The table lists the density, volume per atom and formation energy of 8 crystals that contain niobium, calculated with r2SCAN+rVV10 in the unnamed code. The mean atomic mass was not calculated with the method above. It follows from the chemical formula.

```json
[
  {"crystal": "Nb3Co (Pm-3n)", "mean atomic mass (u)": 84, "density (g/cm³)": 8.7, "volume per atom (Å³)": 16.025, "formation energy (eV/atom)": -0.0056},
  {"crystal": "Nb2VNi (Ama2)", "mean atomic mass (u)": 74, "density (g/cm³)": 8.2, "volume per atom (Å³)": 14.927, "formation energy (eV/atom)": -0.0587},
  {"crystal": "HfTaNbRu3 (P4mm)", "mean atomic mass (u)": 126, "density (g/cm³)": 13.1, "volume per atom (Å³)": 15.989, "formation energy (eV/atom)": -0.4730},
  {"crystal": "NbPdSi (P-62m)", "mean atomic mass (u)": 76, "density (g/cm³)": 8.4, "volume per atom (Å³)": 14.998, "formation energy (eV/atom)": -0.6641},
  {"crystal": "Nb4Cu2O11 (C2/m)", "mean atomic mass (u)": 40, "density (g/cm³)": 4.8, "volume per atom (Å³)": 13.662, "formation energy (eV/atom)": -2.4130},
  {"crystal": "NbVO5 (Cm)", "mean atomic mass (u)": 32, "density (g/cm³)": 4.1, "volume per atom (Å³)": 12.969, "formation energy (eV/atom)": -2.6783},
  {"crystal": "HfNb3O8 (Immm)", "mean atomic mass (u)": 49, "density (g/cm³)": 6.8, "volume per atom (Å³)": 11.960, "formation energy (eV/atom)": -3.0357},
  {"crystal": "Ba2LaNbO6 (C2/m)", "mean atomic mass (u)": 60, "density (g/cm³)": 6.2, "volume per atom (Å³)": 16.022, "formation energy (eV/atom)": -3.3591}
]
```

Nb3Co has the largest volume per atom in the table, 16.025 Å³, and HfNb3O8 has the smallest, 11.960 Å³. As a tendency, the volume per atom increases with the mean atomic mass, so crystals with a higher mean atomic mass mostly show a larger volume per atom. The tendency does not hold for NbPdSi and Ba2LaNbO6. Although the mean atomic mass of NbPdSi is higher (76 u against 60 u), its volume per atom is smaller (14.998 Å³ against 16.022 Å³). The 4 crystals that contain oxygen have a mean volume per atom of 13.653 Å³, while the others have one of 15.485 Å³.